## Data on mean nearest-neighbour distance and ionisation energy for films that contain zinc

Values of mean nearest-neighbour distance and ionisation energy are given for 8 films that contain zinc. All were calculated with PBEsol in GPAW.

| crystal | crystal structure | film | mean nearest-neighbour distance (Å) | ionisation energy (eV) |
|---|---|---|---|---|
| MgZnSe2(11-20) | – | 8 Å, Se at the surface | 2.433 | 6.06 |
| Zn3CdO4(11-20) | P3m1 | 6.6 Å | 1.929 | 6.00 |
| ZnCd2Te2S(11-20) | P3m1 | 4.3 Å | 2.508 | 5.54 |
| ZnSiAs2(110) | I-42d | 5.9 Å | 2.353 | 5.22 |
| ZnTe(10-10) | wurtzite | 7.4 Å | 2.557 | 5.20 |
| ZnSnP2(110) | I-42d | 6.0 Å | 2.379 | 5.19 |
| Mg5Zn3Cu2O10(11-20) | – | 8 Å, Cu at the surface | 1.907 | 4.77 |
| KZnP(11-20) | P6_3/mmc | 4.0 Å | 2.535 | 3.17 |

- Between mean nearest-neighbour distance and ionisation energy there is no evident correlation here.
- ZnTe(10-10) and KZnP(11-20) have nearly the same mean nearest-neighbour distance (2.557 Å and 2.535 Å), but their ionisation energy differs clearly: 5.20 eV and 3.17 eV.
- KZnP(11-20) has the lowest ionisation energy in the table, at 3.17 eV. The highest ionisation energy, 6.06 eV, is found for MgZnSe2(11-20).